We calculated the maximum atomic spin moments of 9 crystals that contain bismuth with r2SCAN. The runs were done in the unnamed code. The table shows the results. The calculations do not give the mean atomic mass. The formula does.

| crystal | max. spin moment of an atom (μB) | mean atomic mass (u) |
|---|---|---|
| EuBi3 (P4/mmm) | 6.9 | 195 |
| GdPtBi (half-Heusler) | 7.0 | 187 |
| LaGd3Pt4Bi4 (P-43m) | 7.0 | 186 |
| Eu2MnCrBi4 (Imm2) | 6.9 | 156 |
| Eu3BiP (P-6m2) | 6.8 | 139 |
| Ba2Mn2Bi2O (P6_3/mmc) | 3.8 | 117 |
| BiFeO3 (cubic perovskite) | 3.4 | 63 |
| GaFe2BiO6 (R3) | 3.9 | 49 |
| AlFe2BiO6 (R3) | 3.8 | 44 |

The maximum atomic spin moment and the mean atomic mass tend to rise together. A larger maximum atomic spin moment mostly goes with a higher mean atomic mass. LaGd3Pt4Bi4 is an exception. Its maximum atomic spin moment is larger than that of EuBi3 (7.0 μB against 6.9 μB). But its mean atomic mass is lower: 186 u against 195 u. Split the table into the 4 crystals that contain oxygen and the rest. The mean maximum atomic spin moment is 3.7 μB for the first group and 6.9 μB for the second.